The table below lists the net spin moments per atom of 6 crystals of space group P2/m, calculated with HSE06 in VASP. All structures were first relaxed with PBEsol, and the properties were then calculated on those geometries. No calculation lies behind the mean atomic mass, which is determined by the composition given in the formula.

\begin{tabular}{lrr}
\hline
crystal & net moment per atom (μB) & mean atomic mass (u) \\
\hline
MnNi3F8 & 0.25 & 32 \\
TaFeSe2O2 & 0.00 & 71 \\
MnCr3Se4 & 0.12 & 66 \\
Hf2VN3 & 0.39 & 75 \\
HfCrCuSe4 & 0.43 & 87 \\
FeNiPd2 & 1.21 & 82 \\
\hline
\end{tabular}

Of the crystals in the table, FeNiPd2 has the largest net spin moment per atom, at 1.21 μB, and TaFeSe2O2 has the smallest, at 0.00 μB. The net spin moment per atom and the mean atomic mass move largely in step, and a higher mean atomic mass is found mostly among the crystals whose net spin moment per atom is larger. Not every pair follows it, however. For MnNi3F8 the net spin moment per atom is 0.25 μB and for TaFeSe2O2 it is 0.00 μB, so MnNi3F8 has the larger net spin moment per atom, but its mean atomic mass of 32 u is lower than the 71 u found for TaFeSe2O2. Taking only the 3 crystals that contain selenium, the net spin moment per atom averages 0.18 μB, whereas the others average 0.62 μB.